Table of ionisation energy, surface energy and minimum direct gap for films with (0001) faces

Below are 8 films with (0001) faces. For each, the table gives ionisation energy, surface energy and minimum direct gap as calculated with PBE in GPAW 26.7.0.

```
crystal        crystal structure    film  ionisation energy (eV)  surface energy (J/m²)  minimum direct gap (eV)
K3P(0001)               P6_3/mmc  20.3 Å                     2.1                  0.206                     0.34
Rh2O3(0001)                 R-3c   7.0 Å                     4.9                  1.160                     0.35
Cu3AgO2(0001)               R-3m  12.3 Å                     5.3                  0.193                     0.90
Li3Bi(0001)             P6_3/mmc   8.5 Å                     3.1                  0.319                     0.97
TiC(0001)               P6_3/mmc   4.3 Å                     4.4                  1.609                     1.01
Tl6TeO6(0001)                R-3   3.7 Å                     5.3                  0.042                     3.30
GeO2(0001)                P3_121  11.5 Å                     8.3                  0.419                     3.57
SiO2(0001)                P3_221  18.4 Å                     8.4                  2.175                     3.74
```

There is a tendency here. Crystals with a larger minimum direct gap usually have a higher ionisation energy. An example that breaks the trend is Li3Bi(0001), whose minimum direct gap of 0.97 eV is larger than the 0.35 eV of Rh2O3(0001), but whose ionisation energy of 3.1 eV is lower than the 4.9 eV of Rh2O3(0001). TiC(0001) and Cu3AgO2(0001) also break the trend. TiC(0001) has the larger minimum direct gap (1.01 eV against 0.90 eV), but its ionisation energy of 4.4 eV is lower than the 5.3 eV of Cu3AgO2(0001).